Calculated mean nearest-neighbour distance and density for crystals of space group C2/m

We calculated the mean nearest-neighbour distance and density of 13 crystals of space group C2/m with PBEsol, using GPAW. The results are listed below. The mean atomic mass was obtained from the formula and is not an output of the runs.

| crystal | mean atomic mass (u) | mean nearest-neighbour distance (Å) | density (g/cm³) |
|---|---|---|---|
| MgHf4Pt | 155.56 | 2.90 | 13.02 |
| Ba2LaAg5Te6 | 122.75 | 2.87 | 6.93 |
| Al6Ag | 38.54 | 2.76 | 3.90 |
| TaNbAl6 | 54.47 | 2.71 | 5.78 |
| Ti2W5 | 144.99 | 2.70 | 15.39 |
| TiAl6Ni | 33.56 | 2.62 | 3.76 |
| VW2Si4Ge2 | 75.14 | 2.58 | 9.13 |
| Al2Ni | 37.55 | 2.48 | 4.67 |
| Ti2FeSe2S2 | 53.38 | 2.35 | 5.66 |
| ScInN2 | 46.95 | 2.24 | 6.59 |
| W6C5 | 105.74 | 2.14 | 16.29 |
| TiVB2 | 30.11 | 2.02 | 5.20 |
| Al4SiO8 | 20.31 | 1.78 | 3.48 |

The density and the mean atomic mass tend to rise together: a higher density usually comes with a higher mean atomic mass. W6C5 and MgHf4Pt go against this tendency. W6C5 has the higher density (16.29 g/cm³ against 13.02 g/cm³), yet its mean atomic mass is lower: 105.74 u against 155.56 u. The lower density of MgHf4Pt compared with W6C5 comes from its larger volume per atom, 19.8 Å³ against 10.8 Å³. This outweighs the heavier atoms of MgHf4Pt. W6C5 has the highest density in the table, 16.29 g/cm³, and Al4SiO8 has the lowest density, 3.48 g/cm³. For the 3 entries that contain tungsten, the mean density comes to 13.60 g/cm³. The other entries average 5.90 g/cm³.